The table below lists the volume per atom, effective electron mass and effective hole mass of 20 crystals that contain oxygen, calculated with r2SCAN in VASP.

```
crystal              volume per atom (Å³)  electron mass (mₑ)  hole mass (mₑ)
WPbO4 (I4_1/a)                       15.1                1.02             1.4
TiPbBi2O6 (R3)                       14.9                0.94             0.9
ScBiO3 (R3m)                         14.8                0.34             2.5
Au2PbO4 (I4_1/a)                     14.4                1.09             2.1
Al3InO4 (Amm2)                       14.0                0.94             1.0
ScAuO2 (R-3m)                        13.9                0.63             0.4
Sr3Hf2SnO9 (P4/mmm)                  13.7                0.44             1.3
TaVO5 (P2_1/m)                       12.9                2.86             2.4
Ta2O5 (Cm)                           12.9                2.31             2.2
ZnGe2SnO7 (C2)                       12.3                0.28             2.3
RbSn2N3O12 (R-3)                     11.1                0.72             2.8
La2MgSiO6 (R-3)                      11.0                0.86             1.8
CaMgSi2O6 (C2/c)                     11.0                0.45             2.2
HfGeO4 (Cmmm)                        10.9                0.36             1.7
Ge3PbO8 (C2/m)                       10.4                0.19             1.4
Mg4GeSnO8 (P2/m)                     10.4                0.34             1.7
HfSi2SnO8 (Immm)                     10.0                0.37             1.5
VGaO4 (Cmmm)                          9.9                0.82             1.7
TiSiO4 (I4_1md)                       9.1                2.25             1.6
HfSi3O8 (P2/m)                        8.9                0.83             1.6
```

Across these crystals, the volume per atom gave no useful indication of the effective electron mass. The mean volume per atom was 10.0 Å³ among the 5 crystals that contain silicon and 12.8 Å³ among the rest. The upper end of the volume per atom range was 15.1 Å³, for WPbO4. The lower end was 8.9 Å³, for HfSi3O8.